We list 9 films that contain gallium in the table below. Each row shows the mean nearest-neighbour distance and surface energy of one crystal. These values were computed with MACE-MPA-0+D3(BJ) in MACE.

```
crystal           crystal structure   film  mean nearest-neighbour distance (Å)  surface energy (J/m²)
GaSb(10-10)                wurtzite  3.8 Å                                2.651                   0.55
Ga3SbAs2(010)                    Cc  3.6 Å                                2.491                   0.63
Ga3In2As5(010)                   Cm  4.1 Å                                2.470                   0.66
GaIn2P3(11-20)                 P3m1  6.1 Å                                2.433                   0.79
GaAs(110)               zinc blende  4.0 Å                                2.427                   0.77
Al2GaAsP2(11-20)               P3m1  3.9 Å                                2.328                   0.92
Al4GaP5(100)                  I-4m2  7.8 Å                                2.325                   1.06
InGaZnO4(11-20)                 R3m  6.7 Å                                1.961                   1.27
Ga2O3(10-11)                   R-3c  8.4 Å                                1.857                   1.57
```

Among these crystals, the surface energy is highest for Ga2O3(10-11) (1.57 J/m²). It is lowest for GaSb(10-10) (0.55 J/m²). Where the surface energy is higher, the mean nearest-neighbour distance is usually smaller. GaIn2P3(11-20) and GaAs(110) form an exception. GaIn2P3(11-20) has the higher surface energy of the two, with 0.79 J/m² against 0.77 J/m². Its mean nearest-neighbour distance, however, is larger, with 2.433 Å against 2.427 Å. The mean surface energy is 0.74 J/m² for the 4 crystals that contain arsenic. It is 1.05 J/m² for all other crystals.